# Effective hole mass and band gap for a set of crystals that contain lithium

We calculated the effective hole mass and band gap of 6 crystals that contain lithium with revTPSS in VASP, and the table summarizes the results. Before these calculations, the structures were relaxed with a different method, PBEsol. The mean atomic mass is included for reference. It is fixed by the formula, not computed.

```
crystal        structure  hole mass (mₑ)  band gap (eV)  mean atomic mass (u)
Li3InH8N4            I-4             2.5          1.356                  12.5
Li2TiSiO5         P4/nmm             1.5          3.522                  18.9
Li4ZrTiSi2O10       P4mm             1.5          3.432                  21.3
Li2ZrSiO5         P4/nmm             1.5          4.930                  23.7
LiNbCl6              R-3             1.4          2.214                  39.1
LiYSe2              R-3m             0.6          1.487                  63.4
```

The effective hole mass is largest for Li3InH8N4 (2.5 mₑ) and smallest for LiYSe2 (0.6 mₑ). The mean atomic mass and the effective hole mass tend to move in opposite directions here: a higher mean atomic mass usually comes with a smaller effective hole mass.

These results do not establish that every crystal listed can be made. Some exist only as computed structures.